## Formation energy and basal-plane Drude plasma energy in crystals of two elements

This entry lists 11 crystals of two elements together with their formation energy and basal-plane Drude plasma energy, which I obtained from LDA calculations in SIESTA.

```
crystal  structure  formation energy (eV/atom)  basal-plane Drude plasma energy (eV)
AgPb        P4/mmm                       0.148                                  7.84
PtIr          R-3m                       0.088                                  8.54
RhIr          R-3m                      −0.023                                 10.23
CuPt2    CdI2 type                      −0.079                                  8.25
Al2Cu    CdI2 type                      −0.083                                  8.36
CuPt          R-3m                      −0.137                                  8.15
RhW         P4/mmm                      −0.199                                  7.61
IrW         P4/mmm                      −0.309                                  7.80
PtSe2    CdI2 type                      −0.366                                  3.21
TiTe2    CdI2 type                      −0.733                                  3.67
TiSe2    CdI2 type                      −1.198                                  3.14
```

On the whole, the formation energy is higher where the basal-plane Drude plasma energy is higher. Al2Cu does not fit this: its basal-plane Drude plasma energy is higher than that of AgPb (8.36 eV against 7.84 eV), yet its formation energy is lower (−0.083 eV/atom against 0.148 eV/atom). The highest basal-plane Drude plasma energy here belongs to RhIr, at 10.23 eV. At the other end is TiSe2, with 3.14 eV. For the 3 entries that contain iridium, the mean basal-plane Drude plasma energy comes to 8.86 eV, compared with 6.28 eV for all others.